Here we have 7 crystals that contain titanium. Their mean nearest-neighbour distance, density and shear modulus were computed with PET-OMAD-S, using UPET 0.3.1. The mean atomic mass in the table is not a calculated result: it follows directly from the chemical formula.

```
crystal               structure  mean nearest-neighbour distance (Å)  density (g/cm³)  mean atomic mass (u)  shear modulus (GPa)
CsRbTiI3Br3                  C2                               2.8621              4.5                    99                  5.1
HfTiGe2                    R-3m                               2.5930              8.6                    93                 52.5
TiW2SnS8                   C2/m                               2.4149              5.5                    66                 26.3
ZrTi2TaSi4Ge4              C222                               2.5890              6.9                    64                 97.9
HfTiC2                 I4_1/amd                               2.1928              9.3                    63                157.9
PbTiO3         cubic perovskite                               2.1223              8.4                    61                 91.6
Ti2Nb2PdSi3                Pmmm                               2.6292              6.6                    59                 61.0
```

If you compare crystals two at a time, the one with the higher density mostly also has the higher shear modulus. The tendency does not hold for HfTiGe2 and ZrTi2TaSi4Ge4. The density is 8.6 g/cm³ for HfTiGe2 and 6.9 g/cm³ for ZrTi2TaSi4Ge4, while the shear modulus is 52.5 GPa and 97.9 GPa respectively, so the shear modulus of HfTiGe2 is lower.